Calculated values for crystals of space group Pm-3m that contain selenium, density, mean nearest-neighbour distance and formation energy

For 13 crystals of space group Pm-3m that contain selenium we calculated the density, mean nearest-neighbour distance and formation energy with PBEsol, using SIESTA. The results are collected in the table below. Note for newcomers: the mean atomic mass column comes from the chemical formula, not from the calculations.

| crystal | density (g/cm³) | mean nearest-neighbour distance (Å) | formation energy (eV/atom) | mean atomic mass (u) |
|---|---|---|---|---|
| Zn4TeSe3 | 6.49 | 2.7150 | -0.30 | 78.25 |
| La4Se3S | 6.34 | 3.0006 | -2.10 | 103.08 |
| Mg3ZnSe4 | 4.68 | 2.7217 | -1.09 | 56.77 |
| Pb4SeS3 | 7.73 | 2.9985 | -0.62 | 125.49 |
| CaSn3Se4 | 5.52 | 2.9909 | -0.91 | 89.01 |
| AlIn3Se4 | 5.88 | 2.8951 | -0.44 | 85.92 |
| Mg4TeSe3 | 4.33 | 2.8084 | -1.17 | 57.72 |
| Ca3SnSe4 | 4.45 | 2.9580 | -1.74 | 69.35 |
| Ba4TeSe3 | 5.11 | 3.3356 | -2.10 | 114.23 |
| Sn4SeS3 | 5.43 | 2.9178 | -0.52 | 81.25 |
| Pt4Se3S | 12.51 | 2.5919 | 0.03 | 131.16 |
| Cd4TeSe3 | 7.07 | 2.8812 | -0.43 | 101.77 |
| Al3InSe4 | 4.89 | 2.7906 | -0.44 | 63.96 |

Of the crystals listed, Pt4Se3S has the highest density (12.51 g/cm³) and Mg4TeSe3 has the lowest density (4.33 g/cm³). The table shows a positive tendency between mean atomic mass and density. A higher mean atomic mass mostly comes with a higher density. When Ba4TeSe3 and Zn4TeSe3 are compared, the tendency is reversed: Ba4TeSe3 has the higher mean atomic mass, 114.23 u against 78.25 u, yet its density is lower, 5.11 g/cm³ against 6.49 g/cm³. Ba4TeSe3 is the less dense of the two even though its atoms are heavier. The reason is that they take up more room: the volume per atom is 37.114 Å³ for Ba4TeSe3 against 20.013 Å³ for Zn4TeSe3. Density is mean atomic mass divided by volume per atom, so the extra volume more than cancels the extra mass. The mean density is 8.00 g/cm³ among the 4 crystals that contain sulfur and 5.38 g/cm³ among those that do not.